Here are 13 films with (110) faces. Their ionisation energy and electron affinity were calculated with LDA in GPAW.

```
crystal         crystal structure                     film  ionisation energy (eV)  electron affinity (eV)
ZnTe(110)             zinc blende                   12.7 Å                   5.261                   3.571
Si2N2O(110)                     –   14 Å, N at the surface                   6.961                   3.228
ZrHfO4(110)                I4_1/a                    3.5 Å                   6.319                   2.732
Si6PN5O3(110)                   –   14 Å, P at the surface                   5.969                   4.103
ZnSnP2(110)                 I-42d                    5.9 Å                   5.334                   5.319
Cd2Pb5Se7(110)                  –  15 Å, Cd at the surface                   5.033                   4.986
In3P2N(110)                     –   12 Å, N at the surface                   4.856                   4.816
CuPN2(110)                  I-42d                    9.3 Å                   5.993                   4.317
BaS(110)                rock salt                   13.3 Å                   4.024                   2.397
Ga2S3(110)                   Imm2                   13.7 Å                   6.572                   4.428
SrF2(110)                fluorite                    6.0 Å                   6.578                   1.114
GaSb(110)             zinc blende                    8.6 Å                   4.590                   4.031
SrO(110)                rock salt                    5.4 Å                   3.144                   2.093
```

The ionisation energy says little about the electron affinity here. The electron affinity averages 4.639 eV over the 4 crystals that contain phosphorus and 3.176 eV over the rest. Similar ionisation energy does not mean similar electron affinity: Ga2S3(110) and SrF2(110) have 6.572 eV and 6.578 eV, but 4.428 eV and 1.114 eV. At 5.319 eV, the electron affinity of ZnSnP2(110) is the largest here. The electron affinity of SrF2(110), 1.114 eV, is the smallest.